### Minimum direct gaps of crystals that contain titanium

The table gives calculated values of the minimum direct gaps for 9 crystals that contain titanium. The calculations were done in VASP with PBE+U. A separate method, PBEsol, was used to relax the crystal structures before these calculations were made. The mean atomic mass is included for comparison. It is found from the formula rather than from the calculations.

| crystal | structure | minimum direct gap (eV) | mean atomic mass (u) |
|---|---|---|---|
| TiZnO3 | R-3 | 3.58 | 32 |
| Sr3Ti2SnO9 | Cmmm | 3.11 | 41 |
| TiCdH2O4 | Pm | 3.07 | 28 |
| SrCaTi2O6 | P4/mmm | 2.79 | 32 |
| KYTi2O6 | I-42m | 2.66 | 32 |
| TiO2 | P4_2/mnm | 2.42 | 27 |
| TiO2 | rutile | 2.25 | 27 |
| Ti2GeSnO8 | Pmmm | 1.74 | 35 |
| Ti3PbO8 | Cmmm | 1.30 | 40 |

Knowing the mean atomic mass of a crystal here does not say much about its minimum direct gap. The minimum direct gap ranges from 1.30 eV for Ti3PbO8 up to 3.58 eV for TiZnO3.